### Crystals with the hcp structure: computed lattice parameter a and Fermi velocity

We calculate the lattice parameter a and Fermi velocity of 10 crystals with the hcp structure with optB88-vdW, using CP2K 2026.2, and collect the results in the table below.

```json
[
  {"crystal": "Re", "a (Å)": 2.773, "mean Fermi velocity (×10⁵ m/s)": 5.4},
  {"crystal": "Au", "a (Å)": 2.911, "mean Fermi velocity (×10⁵ m/s)": 12.9},
  {"crystal": "Ta", "a (Å)": 2.895, "mean Fermi velocity (×10⁵ m/s)": 4.9},
  {"crystal": "Ru", "a (Å)": 2.726, "mean Fermi velocity (×10⁵ m/s)": 6.8},
  {"crystal": "Hf", "a (Å)": 3.197, "mean Fermi velocity (×10⁵ m/s)": 4.0},
  {"crystal": "Ti", "a (Å)": 2.920, "mean Fermi velocity (×10⁵ m/s)": 2.5},
  {"crystal": "Zr", "a (Å)": 3.223, "mean Fermi velocity (×10⁵ m/s)": 3.3},
  {"crystal": "Y", "a (Å)": 3.625, "mean Fermi velocity (×10⁵ m/s)": 2.7},
  {"crystal": "Sc", "a (Å)": 3.296, "mean Fermi velocity (×10⁵ m/s)": 2.3},
  {"crystal": "Os", "a (Å)": 2.753, "mean Fermi velocity (×10⁵ m/s)": 7.7}
]
```

The Fermi velocity and the lattice parameter a tend to run in opposite directions: where the Fermi velocity is higher, the lattice parameter a is usually smaller. Au departs from this tendency. Its Fermi velocity is higher than that of Re (12.9 ×10⁵ m/s against 5.4 ×10⁵ m/s), but its lattice parameter a is larger (2.911 Å against 2.773 Å). A further exception appears for Zr and Ti. Although Zr has the higher Fermi velocity, with 3.3 ×10⁵ m/s against 2.5 ×10⁵ m/s for Ti, the calculation gives Zr a lattice parameter a of 3.223 Å, which is larger than the 2.920 Å of Ti. Au gives the highest Fermi velocity, 12.9 ×10⁵ m/s. At the other end, Sc gives 2.3 ×10⁵ m/s.